The table below lists the density and formation energy of 7 crystals that contain molybdenum, all calculated with r2SCAN+rVV10 in VASP 6.6.1.

| crystal | structure | density (g/cm³) | formation energy (eV/atom) |
|---|---|---|---|
| ReMo3Te8 | Pmm2 | 8.0 | -0.189 |
| Mo3As2P | P-62c | 8.4 | -0.410 |
| ReMoTe2S2 | P3m1 | 7.9 | -0.347 |
| PtMoSe4 | P2/m | 7.8 | -0.326 |
| WMo3Se3S5 | Pm | 6.3 | -0.913 |
| TiMo2S6 | P-31m | 4.4 | -1.018 |
| NbReWMoS8 | Pmm2 | 6.2 | -0.948 |

Across the table, densities run from 4.4 g/cm³ for TiMo2S6 to 8.4 g/cm³ for Mo3As2P. As a rule, though not without exceptions, the density is higher where the formation energy is higher. One pair that goes against it is PtMoSe4 and Mo3As2P. Although PtMoSe4 has the higher formation energy, -0.326 eV/atom compared with -0.410 eV/atom, its density of 7.8 g/cm³ is lower than the 8.4 g/cm³ of Mo3As2P. Among the 4 crystals that contain sulfur, the mean density is 6.2 g/cm³, compared with 8.1 g/cm³ among the others.